Poisson's ratio, elastic constant C44, longitudinal speed of sound and elastic constant C11, computed for crystals of three elements

Below you'll find the Poisson's ratio, elastic constant C44, longitudinal speed of sound and elastic constant C11 of 12 crystals of three elements. Everything was calculated in the unnamed code at the PBEsol level.

| crystal | Poisson's ratio | C44 (GPa) | longitudinal speed of sound (km/s) | C11 (GPa) |
|---|---|---|---|---|
| GaIn3N4 (R3m) | 0.32 | 49.5 | 5.72 | 233.7 |
| RuSbO3 (R3c) | 0.32 | 101.6 | 5.61 | 299.0 |
| ZrNbMo2 (Heusler) | 0.39 | 29.8 | 5.29 | 307.0 |
| LaScP (I4/mmm) | 0.32 | 22.8 | 4.66 | 113.5 |
| RuWSi (half-Heusler) | 0.34 | 107.8 | 5.74 | 323.1 |
| Sc4AlN5 (I4/m) | 0.20 | 176.1 | 10.02 | 422.4 |
| Sc5GaN6 (P-3m1) | 0.23 | 121.8 | 9.09 | 425.8 |
| CdPbP2 (I-42d) | 0.31 | 34.4 | 3.89 | 77.3 |
| MnZnGe (P4/nmm) | 0.31 | 36.7 | 5.03 | 178.4 |
| Ga2InN3 (P6_3mc) | 0.29 | 66.3 | 6.48 | 274.4 |
| RuWGe2 (Heusler) | 0.40 | 32.1 | 4.79 | 332.7 |
| Ti2NbN3 (I4/mmm) | 0.25 | 144.8 | 9.23 | 531.1 |

- Crystals with a higher Poisson's ratio mostly have a lower elastic constant C44.
- It doesn't hold for RuWSi compared with CdPbP2. Its Poisson's ratio is higher (0.34 against 0.31), yet its elastic constant C44, at 107.8 GPa, is higher than that of CdPbP2, at 34.4 GPa.
- If you split off the 5 crystals that contain nitrogen, their average Poisson's ratio is 0.26, compared with 0.34 for the others.
- RuWGe2 has the highest Poisson's ratio here, 0.40. At the other end is Sc4AlN5, with 0.20.